Calculations with PET-MAD-S 1.6 in UPET 0.3.1 gave bulk modulus, volume per atom, Young's modulus and transverse speed of sound for 18 crystals that contain tungsten, as tabulated below. These calculations do not show whether all of these crystals can be made. Some exist only on paper.

```
crystal	bulk modulus (GPa)	volume per atom (Å³)	Young's modulus (GPa)	transverse speed of sound (km/s)
Cs2WCl6 (Fm-3m)	12.89	29.8	19.2	1.369
ScHfVW2Mo (Cm)	161.77	17.7	186.8	2.491
NbW (CsCl type)	162.67	17.0	154.2	2.064
TaW3 (Fm-3m)	211.62	16.4	275.9	2.406
TaVW2 (Pmmm)	197.53	15.8	214.9	2.277
ReW3 (P2/m)	243.42	15.6	286.6	2.366
PtWMo2 (Amm2)	246.99	15.6	240.7	2.431
WMoPb2O8 (I-4)	72.36	14.9	62.5	1.739
AgRu5WMo (Amm2)	248.68	14.3	299.8	2.983
TiVW2C2 (Pm)	266.78	12.1	276.6	3.042
Hf2TiWO8 (C2/m)	222.07	11.8	212.3	3.064
Hf2NbWO8 (P1)	215.50	11.0	224.9	2.981
HfWO4 (Pc)	226.03	10.9	240.2	2.902
Zr2WMo3N6 (Cm)	260.65	10.9	360.8	3.887
TiWBC (R3m)	245.64	10.7	396.5	4.033
HfTaW2N4 (Cm)	293.19	10.6	467.0	3.519
ZrWMo4N6 (P3m1)	295.03	10.4	430.9	4.158
VWB4 (Pmma)	252.47	8.2	411.2	4.235
```

The table shows a tendency for Young's modulus to be higher where bulk modulus is higher. TiVW2C2 and TiWBC run against this tendency. TiVW2C2 has the higher bulk modulus, 266.78 GPa against 245.64 GPa, yet its Young's modulus is lower: 276.6 GPa against 396.5 GPa. At the top of the Young's modulus range is HfTaW2N4 with 467.0 GPa. At the bottom is Cs2WCl6 with 19.2 GPa.